Mean nearest-neighbour distance and formation energy for a set of crystals that contain tellurium

For 10 crystals that contain tellurium, the table shows the mean nearest-neighbour distance and formation energy. These were obtained from PBE+D3(BJ) calculations in GPAW.

```json
[
  {"crystal": "ReTeSe", "structure": "P-3m1", "mean nearest-neighbour distance (Å)": 2.5795, "formation energy (eV/atom)": 0.0621},
  {"crystal": "Cu4Te3Se", "structure": "P4mm", "mean nearest-neighbour distance (Å)": 2.5325, "formation energy (eV/atom)": -0.0261},
  {"crystal": "Bi2Te3", "structure": "R-3m", "mean nearest-neighbour distance (Å)": 3.0997, "formation energy (eV/atom)": -0.2247},
  {"crystal": "GaInTe2", "structure": "Pm", "mean nearest-neighbour distance (Å)": 2.6477, "formation energy (eV/atom)": -0.2861},
  {"crystal": "MgHg2Te3", "structure": "P3m1", "mean nearest-neighbour distance (Å)": 2.8046, "formation energy (eV/atom)": -0.3379},
  {"crystal": "Mo2Te3Se", "structure": "P3m1", "mean nearest-neighbour distance (Å)": 2.6523, "formation energy (eV/atom)": -0.3679},
  {"crystal": "ScPTe2Se2", "structure": "P-6m2", "mean nearest-neighbour distance (Å)": 2.7332, "formation energy (eV/atom)": -0.4537},
  {"crystal": "Zr2TiSnTe8", "structure": "P2/m", "mean nearest-neighbour distance (Å)": 2.8181, "formation energy (eV/atom)": -0.6088},
  {"crystal": "ZrHf2TiTe8", "structure": "P2/m", "mean nearest-neighbour distance (Å)": 2.8281, "formation energy (eV/atom)": -0.8032},
  {"crystal": "V2W2TeS7", "structure": "P3m1", "mean nearest-neighbour distance (Å)": 2.4069, "formation energy (eV/atom)": -0.8452}
]
```

No clear link between the formation energy and the mean nearest-neighbour distance can be seen here.